Table of formation energy and lattice parameter b for crystals of space group P2/m that contain sulfur

This page collects formation energy and lattice parameter b for 13 crystals of space group P2/m that contain sulfur. All values come from PBEsol calculations in Quantum ESPRESSO.

| crystal | formation energy (eV/atom) | b (Å) |
|---|---|---|
| NiCuSe2S2 | -0.21 | 3.6375 |
| PtSnS4 | -0.24 | 3.7327 |
| MnCr3S4 | -0.53 | 3.3496 |
| Nb2S5 | -0.64 | 4.7259 |
| TaNbS5 | -0.65 | 3.9021 |
| TaNb3S8 | -0.98 | 3.2914 |
| Li2TiNiS4 | -1.10 | 3.3591 |
| Li2ZrNiS4 | -1.17 | 3.4430 |
| ScTlSeS | -1.32 | 3.8179 |
| LiScNbS4 | -1.44 | 3.4699 |
| WMoSO9 | -1.45 | 3.7225 |
| LiScTaS4 | -1.45 | 3.4697 |
| La4SeSO4 | -3.19 | 4.0345 |

At the top of the range for lattice parameter b stands Nb2S5 with 4.7259 Å. At the bottom stands TaNb3S8 with 3.2914 Å. In this table, lattice parameter b and formation energy show no clear relation. Averaging the lattice parameter b gives 3.4354 Å over the 4 crystals that contain lithium and 3.8016 Å over the others. Compare PtSnS4 and WMoSO9: almost equal in lattice parameter b (3.7327 Å, 3.7225 Å), they part clearly in formation energy (-0.24 eV/atom, -1.45 eV/atom).